Values of minimum direct gap, electron affinity and mean nearest-neighbour distance are given for 15 films with (111) faces. All were calculated with r2SCAN in VASP.

| crystal | crystal structure | film | minimum direct gap (eV) | electron affinity (eV) | mean nearest-neighbour distance (Å) |
|---|---|---|---|---|---|
| SrF2(111) | fluorite | 13.2 Å | 7.307 | 0.87 | 2.497 |
| BaCl2(111) | fluorite | 17.1 Å | 6.091 | 1.35 | 3.163 |
| Li2S(111) | antifluorite | 6.6 Å | 4.147 | 0.79 | 2.427 |
| Li2Se(111) | antifluorite | 10.3 Å | 3.811 | 1.00 | 2.562 |
| Rb2SnCl6(111) | Fm-3m | 5.8 Å | 3.473 | 3.78 | 2.664 |
| K2Te(111) | antifluorite | 14.3 Å | 2.600 | 1.10 | 3.529 |
| Cs2SeBr6(111) | Fm-3m | 6.2 Å | 2.471 | 4.07 | 2.848 |
| Si3Br(111) | – | 9 Å, H-capped, Br at the surface | 1.833 | 4.42 | 2.289 |
| Mg3P2(111) | Pn-3m | 7.0 Å | 1.818 | 2.42 | 2.505 |
| Cs2TeI6(111) | Fm-3m | 20.1 Å | 1.713 | 4.26 | 3.217 |
| Ca2Si(111) | antifluorite | 4.1 Å | 1.264 | 1.92 | 3.099 |
| Rb2PtI6(111) | Fm-3m | 12.9 Å | 0.909 | 4.85 | 2.959 |
| Ag2O(111) | Pn-3m | 8.1 Å | 0.722 | 4.44 | 2.063 |
| Cu2O(111) | Pn-3m | 9.7 Å | 0.704 | 4.15 | 1.839 |
| Cs2SnI6(111) | Fm-3m | 20.0 Å | 0.616 | 5.28 | 3.157 |

Across the table, the electron affinity ranges from 0.79 eV for Li2S(111) to 5.28 eV for Cs2SnI6(111). A larger minimum direct gap mostly goes with a smaller electron affinity in this set.

Against the trend, Cs2SeBr6(111), although its minimum direct gap (2.471 eV) is larger than that of Ca2Si(111) (1.264 eV), has an electron affinity of 4.07 eV, which is larger than the 1.92 eV of Ca2Si(111). A further exception is BaCl2(111): its minimum direct gap is larger than that of Li2Se(111) (6.091 eV against 3.811 eV), yet its electron affinity is larger (1.35 eV against 1.00 eV).